Results for crystals that contain aluminium: density and linear thermal expansion coefficient at 300 K

What follows is a table of 16 crystals that contain aluminium together with their density and linear thermal expansion coefficient at 300 K, each value calculated with PET-OMAD-S in UPET.

```
crystal               density (g/cm³)  linear thermal expansion at 300 K (×10⁻⁶/K)
AlInSbAs (P3m1)                 4.913                                          6.0
AlGaBP3 (P3m1)                  3.218                                          3.8
Be2AlRh3 (P-3m1)                8.580                                          9.6
ScAl (CsCl type)                3.194                                         13.5
AlNi (C2/m)                     5.950                                         11.9
Al2CuRh (Heusler)               7.027                                         15.3
Al2RuOs (P4/mmm)               10.789                                          7.6
BaSrAl8 (Cmmm)                  3.275                                         19.2
AlRu (NiAs type)                7.726                                          8.5
AlGaCu2Se4 (I-4)                5.237                                          7.2
Al2Ru (I4/mmm)                  6.282                                          8.9
Zr2AlB6 (R-3m)                  5.243                                          5.3
Al2Pt (antifluorite)            8.074                                          8.0
GaAl3As4 (I-42m)                4.087                                          4.0
AlGaSbP (P3m1)                  4.290                                          4.7
TiAlNi2 (Heusler)               6.450                                         12.7
```

Within this set of crystals, the density does not depend on the linear thermal expansion coefficient at 300 K in any evident manner. For the 4 entries that contain gallium, the linear thermal expansion coefficient at 300 K averages 4.9 ×10⁻⁶/K, compared with 10.5 ×10⁻⁶/K for all other entries.